Crystals that contain zinc: minimum optical phonon frequency, bulk modulus, Debye temperature and density

The table lists 12 crystals that contain zinc with their minimum optical phonon frequency, bulk modulus, Debye temperature and density. All values were calculated with rigid-ion Morse in LAMMPS 22 Jul 2025.

```
crystal      structure  min. optical phonon at Γ (cm⁻¹)  bulk modulus (GPa)  elastic Debye temperature (K)  density (g/cm³)
Nd2TiZnO6       P4/mmm                               49               149.7                            509              6.7
Zn2Ni3O5          R-3m                              101               192.3                            639              7.0
MgZnGeO4    I2_12_12_1                              106               115.4                            412              4.4
Mg4ZnO5           R-3m                              113               172.4                            768              4.3
Zn4SiSnO8        F-43m                              113               154.2                            446              6.1
ZnGe2O5            P-1                              118               106.4                            526              5.7
ZrZnO3             R-3                              129               148.2                            424              5.8
MnZnSn2O6           R3                              133               139.0                            453              6.5
ZnCr4CoO8        F-43m                              161               188.2                            584              5.2
Mg3ZnGe2O8        R-3m                              166               173.2                            651              4.7
Mg3ZnO4           Cmmm                              170               173.3                            754              4.5
MgZnAl4O8        F-43m                              214               218.8                            713              4.1
```

Crystals with a higher bulk modulus tend to have a higher Debye temperature as well. The rule is not strict. Zn2Ni3O5 and Mg4ZnO5 break the pattern. With 192.3 GPa against 172.4 GPa, Zn2Ni3O5 has the higher bulk modulus. Its Debye temperature of 639 K is lower than the 768 K of Mg4ZnO5. Take the averages. The 3 crystals that contain germanium come to 131.7 GPa in bulk modulus, and the rest to 170.7 GPa.

These results say nothing about whether each crystal can actually be made. Some of them exist only on paper.